A table of point defects in crystals that contain lithium with their distance to the site's neighbours and density of states near the Fermi level

The table below lists the distance to the site's neighbours and density of states near the Fermi level of 6 point defects in crystals that contain lithium, as calculated with LDA in SIESTA.

| crystal | crystal structure | defect | mean distance to neighbours (Å) | DOS within 0.4 eV of the Fermi level (states/eV per atom) |
|---|---|---|---|---|
| CaLiCu4 | Cmmm | 25% Zr, +0.5% biaxial strain in the (100) plane | 3.0960 | 0.486 |
| LiPd2Ge | Heusler | 25% Al | 2.5659 | 0.430 |
| Li2ZrRh4Bi | R-3m | 25% Ag | 2.9796 | 0.397 |
| Li2CuSn | F-43m | 12.5% Ni | 2.6200 | 0.272 |
| Li3Ti4O8 | C2/m | 25% Hf | 2.0730 | 0.244 |
| LiTi2O4 | spinel | 6.25% B | 2.0503 | 0.178 |

The distance to the site's neighbours ranges from 2.0503 Å for LiTi2O4 with 6.25% B to 3.0960 Å for CaLiCu4 with 25% Zr. In most cases, the crystals whose density of states near the Fermi level is higher are also those whose distance to the site's neighbours is larger. The tendency does not hold in every case. Compare LiPd2Ge with 25% Al and Li2ZrRh4Bi with 25% Ag: the former has the higher density of states near the Fermi level (0.430 states/eV per atom against 0.397 states/eV per atom), but its distance to the site's neighbours is smaller (2.5659 Å against 2.9796 Å).